Effective hole mass, mean nearest-neighbour distance, lattice parameter c and formation energy of crystals of space group C2/m that contain oxygen

Ran 7 crystals of space group C2/m that contain oxygen in the unnamed code with PBEsol. The table lists the resulting effective hole mass, mean nearest-neighbour distance, lattice parameter c and formation energy.

| crystal | hole mass (mₑ) | mean nearest-neighbour distance (Å) | c (Å) | formation energy (eV/atom) |
|---|---|---|---|---|
| La2ScAlO6 | 1.45 | 2.019 | 5.554 | −3.49 |
| Y2ScAlO6 | 1.03 | 1.981 | 5.376 | −3.47 |
| Lu2ScAlO6 | 1.20 | 1.972 | 5.299 | −3.41 |
| La2ScGaO6 | 1.25 | 2.066 | 5.620 | −3.18 |
| ScAlGa2O6 | 1.08 | 1.855 | 4.869 | −2.49 |
| ScAlIn2O6 | 1.22 | 1.959 | 5.182 | −2.39 |
| Pb2TeO5 | 1.37 | 2.016 | 7.333 | −1.03 |

Lattice parameter c and mean nearest-neighbour distance tend to rise together here. There are exceptions. One case that does not fit: Pb2TeO5 against La2ScAlO6. The lattice parameter c of Pb2TeO5 is larger (7.333 Å against 5.554 Å). Its mean nearest-neighbour distance is smaller (2.016 Å against 2.019 Å). For lattice parameter c, Pb2TeO5 is at the top with 7.333 Å and ScAlGa2O6 at the bottom with 4.869 Å.